## Table of formation energy and density for crystals that contain silver

This table contains calculated values of the formation energy and density for 15 crystals that contain silver. The calculations were made with PBEsol in SIESTA 5.4.2. Values of the mean atomic mass derive from the formula rather than from the calculations.

| crystal | formation energy (eV/atom) | density (g/cm³) | mean atomic mass (u) |
|---|---|---|---|
| MgCuAg (Imma) | -0.0806 | 6.66 | 65.2 |
| InAgSn (Cm) | 0.0137 | 7.78 | 113.8 |
| InAg (WC type) | 0.0106 | 9.26 | 111.3 |
| Li2AgF4 (Cmmm) | -2.1797 | 3.84 | 28.2 |
| AgPbN (P6_3mc) | 0.6098 | 10.35 | 109.7 |
| Ni4CuAgSn2 (R3m) | 0.0413 | 9.69 | 80.5 |
| K2AgAs (P6_3/mmc) | -0.3048 | 3.89 | 65.2 |
| CuAg5Sn6 (P-3m1) | 0.0410 | 8.20 | 109.6 |
| LiAgO (Cmme) | -0.9419 | 4.99 | 43.6 |
| CuAgBr2 (P-4m2) | -0.4232 | 5.57 | 82.8 |
| Y3Zn2Ag (P4/mmm) | -0.3646 | 6.41 | 84.2 |
| InAg (CsCl type) | 0.0553 | 9.09 | 111.3 |
| Cu4AgRh (Cm) | 0.1322 | 10.13 | 77.5 |
| NiAgAsCl (R3m) | -0.1510 | 6.60 | 69.2 |
| CoCu4Ag (Cm) | 0.2233 | 9.59 | 70.2 |

Among the crystals listed, the formation energy is highest for AgPbN at 0.6098 eV/atom and lowest for Li2AgF4 at -2.1797 eV/atom. Crystals with a higher density tend to have a higher formation energy as well. This does not hold for InAg (WC type) and CuAg5Sn6. The density of InAg (WC type) is higher, 9.26 g/cm³ against 8.20 g/cm³, while its formation energy is lower, 0.0106 eV/atom against 0.0410 eV/atom. For Li2AgF4 and K2AgAs, the density is almost the same (3.84 g/cm³, 3.89 g/cm³), whereas the formation energy is clearly different (-2.1797 eV/atom, -0.3048 eV/atom).